**Table of distance to the site's neighbours and change in volume per atom for point defects in crystals that contain cobalt**

The table lists the distance to the site's neighbours and change in volume per atom of 20 point defects in crystals that contain cobalt, as calculated with MEAM in LAMMPS.

| crystal | crystal structure | defect | mean distance to neighbours (Å) | change in volume (%) |
|---|---|---|---|---|
| FeCo | CsCl type | Cr-doped, cell of 32 atoms | 2.4419 | -0.346 |
| MnFe2Co | P2/m | 6.25% Ni | 2.4486 | -0.126 |
| Mn3Fe3Co2 | P-4m2 | 16.7% Ni | 2.4529 | 0.024 |
| Mn2FeCo | P4mm | 25% Ni | 2.4560 | 0.189 |
| Fe5Co | Cmmm | 25% Ni | 2.4577 | 0.119 |
| AlCo | CsCl type | 12.5% Ni | 2.4699 | 0.318 |
| Fe5Co3 | Im-3m | Mn-doped, cell of 32 atoms | 2.4820 | 0.071 |
| Fe9Co7 | Pm-3m | 5.56% Mn | 2.4827 | 0.091 |
| Fe4Co | R-3m | 14.3% Mn | 2.4856 | 0.177 |
| Fe4Co3Ni | Im-3m | Mn-doped, cell of 32 atoms | 2.4878 | 0.191 |
| Co | fcc | Mn-doped, cell of 27 atoms | 2.5057 | 0.138 |
| Mn2Fe2CoNi11 | Pmmm | Cr-doped, cell of 32 atoms | 2.5090 | -0.114 |
| MnFeCoNi5 | P4/mmm | Cr-doped, cell of 32 atoms | 2.5110 | -0.198 |
| MnCo4Ni3 | P-4m2 | 12.5% Fe | 2.5160 | 0.572 |
| MnFeCo6 | Pmm2 | Ni-doped, cell of 32 atoms | 2.5169 | 0.088 |
| Mn2CoNi9 | P4/mmm | Fe-doped, cell of 48 atoms | 2.5177 | -0.013 |
| Fe2Co3Ni3 | Pmmm | 8.33% Mn | 2.5283 | 0.286 |
| Fe2CoNi2 | Cm | 7.14% Mn | 2.5312 | 0.055 |
| Al3Co | Cu3Au type | 25% Ni | 2.6849 | -0.087 |
| Al7Co | P-1 | Ni-doped, cell of 32 atoms | 2.7216 | 0.134 |

Ni-doped Al7Co has the largest distance to the site's neighbours of the table, 2.7216 Å, and Cr-doped FeCo the smallest, 2.4419 Å. The change in volume per atom and the distance to the site's neighbours do not appear to be related in any clear way here. Crystals that contain aluminium, 3 in number, have a mean distance to the site's neighbours of 2.6255 Å. For the others the mean is 2.4901 Å.